### Exercise: surface energy and work function across films that contain aluminium

In this exercise we work with 10 films that contain aluminium, whose surface energy and work function were computed at the PBE level in VASP.

```
crystal           crystal structure    film  surface energy (J/m²)  work function (eV)
AlFe2W(110)                 Heusler   8.3 Å                    2.4                4.86
Al3CoNiAg(11-20)               P3m1   8.4 Å                    1.3                4.67
Al2NiCu2Ag(110)                P4mm   8.6 Å                    1.1                4.64
AlCu3(100)                     Pmmn   4.2 Å                    1.2                4.60
Mn2AlAs(100)                   P2_1   9.4 Å                    1.3                4.23
AlBSb2(11-20)                   R3m   6.1 Å                    0.4                4.06
TaAl2Ni(100)                  I-4m2   3.8 Å                    1.7                4.02
Ti2Al3Cu(010)                    Cm   3.8 Å                    1.8                3.97
AlCu(100)                      C2/m  18.9 Å                    1.3                3.96
AlNi(001)                      Pmmn  10.2 Å                    1.2                3.83
```

At the top of the range stands AlFe2W(110), with a surface energy of 2.4 J/m². At the bottom stands AlBSb2(11-20), with 0.4 J/m². Plotted against each other, work function and surface energy would show no clear trend in this table. For AlBSb2(11-20) the work function is 4.06 eV, for TaAl2Ni(100) it is 4.02 eV, nearly equal. Their surface energy, however, is 0.4 J/m² and 1.7 J/m² respectively.